# Crystals that contain titanium compared by formation energy and volume per atom

For 17 crystals that contain titanium, the table gives the formation energy and volume per atom that PBEsol calculations in VASP yield. The formula alone fixes the mean atomic mass, so this column does not depend on the calculations.

| crystal | structure | formation energy (eV/atom) | volume per atom (Å³) | mean atomic mass (u) |
|---|---|---|---|---|
| TiNF | half-Heusler | -1.9328 | 9.65 | 26.96 |
| Ti4CN3 | Cmmm | -1.7198 | 9.45 | 30.69 |
| Ti2VN3 | I4/mmm | -1.7024 | 9.03 | 31.45 |
| TiNbO4 | Cmmm | -2.9089 | 11.02 | 34.13 |
| ScTi2AgO6 | I-42m | -2.6679 | 10.66 | 34.46 |
| HfTiNbVO8 | Pm | -2.9642 | 11.10 | 41.52 |
| BaSrTiMnO6 | Pmmm | -2.7866 | 11.75 | 42.37 |
| Ti2NbVSi4 | Pmmm | -0.4976 | 14.15 | 43.99 |
| Sr4HfTiNb2O12 | I4/mmm | -3.1761 | 12.87 | 47.73 |
| CaHfTiSnO6 | F-43m | -2.8489 | 12.56 | 48.11 |
| TiCr2 | P6_3/mmc | -0.0975 | 12.96 | 50.62 |
| Ba4Zr2HfTiO12 | I4/mmm | -3.3996 | 14.00 | 57.51 |
| TiIn3C3 | P6_3/mmc | 0.7621 | 15.02 | 61.19 |
| HfTiWMoSi4 | Pm | -0.3770 | 15.08 | 77.31 |
| Zr4Ti4CuAg3 | I4mm | -0.0660 | 18.08 | 78.63 |
| Zr4Ti4ZnAg3 | I4mm | -0.0828 | 18.30 | 78.78 |
| TiPtMo6 | Pm-3 | -0.1231 | 15.33 | 102.33 |

The smallest volume per atom belongs to Ti2VN3 (9.03 Å³), the largest volume per atom to Zr4Ti4ZnAg3 (18.30 Å³). In most cases, a crystal with a higher mean atomic mass also shows a larger volume per atom. The tendency does not hold for Ti2VN3 and TiNF. Although Ti2VN3 has a higher mean atomic mass (31.45 u against 26.96 u), its volume per atom is smaller than that of TiNF (9.03 Å³ against 9.65 Å³).